The table below lists the bulk modulus and formation energy of 19 crystals that contain oxygen. All values were calculated with PBE in CP2K 2026.2.

| crystal | bulk modulus (GPa) | formation energy (eV/atom) |
|---|---|---|
| ZrO2 (P4_2/mnm) | 198 | -3.37 |
| SrZrSeO2 (P4/mmm) | 100 | -2.54 |
| La2O3 (P-3m1) | 115 | -3.33 |
| NbO2 (rutile) | 235 | -2.46 |
| Lu2O3 (P-3m1) | 149 | -3.46 |
| Li3AuO (Pm-3m) | 52 | -1.20 |
| ZrHf3O8 (C222) | 184 | -3.56 |
| ZnO (wurtzite) | 127 | -1.43 |
| Ba2SnPbO6 (Fm-3m) | 103 | -1.84 |
| NaLiTa2O6 (R3) | 110 | -2.74 |
| AlGaN2O8 (C2) | 47 | -0.73 |
| CaZrO3 (cubic perovskite) | 155 | -3.13 |
| RuO2 (rutile) | 255 | -1.02 |
| SiGeSn2O8 (Immm) | 188 | -1.62 |
| BiVO4 (P2/m) | 147 | -1.51 |
| LuTaO4 (I4_1/amd) | 135 | -3.17 |
| AlInO3 (R32) | 184 | -2.13 |
| NbAlPb2O6 (P4/mmm) | 168 | -2.11 |
| TiSiO4 (Pmc2_1) | 30 | -2.85 |

In this table, the bulk modulus and the formation energy are not related in any clear way. The highest bulk modulus belongs to RuO2 (255 GPa), and the lowest to TiSiO4 (30 GPa).